Here we turn to 12 films that contain germanium. Their electron affinity, band gap and ionisation energy, as listed in the table, come from calculations with HSE06@PBE performed in GPAW. Relaxation of the crystal structures had been carried out with PBE before the present calculations.

| crystal | crystal structure | film | electron affinity (eV) | band gap (eV) | ionisation energy (eV) |
|---|---|---|---|---|---|
| Mg2Ge(111) | antifluorite | 14.8 Å | 2.635 | 0.86 | 3.49 |
| Na2ZnGeO4(010) | C2/m | 7.6 Å | 2.752 | 2.98 | 5.73 |
| CaMgGe(110) | half-Heusler | 9.6 Å | 2.753 | 1.05 | 3.80 |
| Si2Ge3Sn(100) | Pmn2_1 | 6.2 Å, H-capped | 2.997 | 2.11 | 5.10 |
| Si4GeSn(100) | Imm2 | 6.0 Å, H-capped | 3.140 | 1.79 | 4.93 |
| Si5Ge(100) | Imm2 | 7.8 Å, H-capped | 3.199 | 1.90 | 5.10 |
| Si7Ge(010) | Cmm2 | 19.0 Å, H-capped | 3.698 | 0.99 | 4.69 |
| Ge2SnTeSe2(11-20) | P3m1 | 8.3 Å | 3.925 | 1.17 | 5.10 |
| GeSe2(100) | Fdd2 | 12.7 Å | 4.069 | 1.84 | 5.91 |
| Si3GeO8(100) | Cmmm | 9.1 Å | 4.321 | 4.83 | 9.15 |
| Al4GeO8(001) | C2/m | 7.6 Å | 4.526 | 3.40 | 7.93 |
| SiGeO4(010) | Cmmm | 15.5 Å | 5.215 | 3.84 | 9.06 |

Where the electron affinity is larger, the ionisation energy is usually higher too. The tendency is not without exceptions. Thus Si7Ge(010) has a larger electron affinity than Na2ZnGeO4(010) (3.698 eV against 2.752 eV), yet its ionisation energy is lower: 4.69 eV compared with 5.73 eV. The 4 crystals that contain oxygen have a mean electron affinity of 4.204 eV, compared with 3.302 eV for the rest. The largest electron affinity in the table, 5.215 eV, belongs to SiGeO4(010), whereas Mg2Ge(111) has the smallest, 2.635 eV.